## A look at density and minimum direct gap in elemental crystals

Here are 6 elemental crystals, with their density and minimum direct gap as calculated with PBE using Quantum ESPRESSO.

```
crystal  structure  density (g/cm³)  minimum direct gap (eV)
C         P4_32_12             3.54                      5.5
C             Cmcm             3.22                      3.6
Si         diamond             2.28                      2.6
S           P3_121             1.55                      2.5
Si        P4_32_12             2.54                      1.4
Si            C2/m             2.20                      0.5
```

C (P4_32_12) tops the list for density with 3.54 g/cm³, while S comes last with 1.55 g/cm³. Where the minimum direct gap is larger, the density is mostly higher too. Not every pair fits. With a minimum direct gap of 2.6 eV, Si (diamond) is ahead of Si (P4_32_12) at 1.4 eV, but its density of 2.28 g/cm³ is lower than the 2.54 g/cm³ of Si (P4_32_12).